I ran PBEsol calculations in SIESTA for 10 crystals of three elements, and the table gives the formation energy and minimum direct gap that came out of them. The column for mean atomic mass needs no calculation. It follows from the formula of each crystal.

| crystal | formation energy (eV/atom) | mean atomic mass (u) | minimum direct gap (eV) |
|---|---|---|---|
| ZrHf3O8 (Pmmm) | -3.64 | 63 | 3.4 |
| YScO3 (R-3c) | -3.55 | 36 | 3.4 |
| ScTaO4 (Pnc2) | -3.37 | 48 | 3.5 |
| Hf2SiN4 (Imma) | -1.55 | 63 | 1.3 |
| Si5SnN8 (I-4) | -1.02 | 27 | 3.5 |
| LiInSe2 (R-3m) | -0.87 | 70 | 1.0 |
| Ba2PtH6 (Cmce) | -0.73 | 53 | 1.6 |
| Ge2SiN4 (R3m) | -0.54 | 33 | 1.8 |
| Ge2Bi2Se5 (Cm) | -0.29 | 106 | 0.4 |
| TaCu3Se4 (P-43m) | -0.17 | 86 | 0.9 |

If I take the 3 crystals that contain oxygen, their minimum direct gaps average 3.4 eV. For the rest of the table the average is 1.5 eV. As a tendency, the mean atomic mass falls as the minimum direct gap rises in this table. ScTaO4 and Ge2SiN4 go against this: with 3.5 eV against 1.8 eV, ScTaO4 has the larger minimum direct gap, while its mean atomic mass (48 u) is higher than that of Ge2SiN4 (33 u).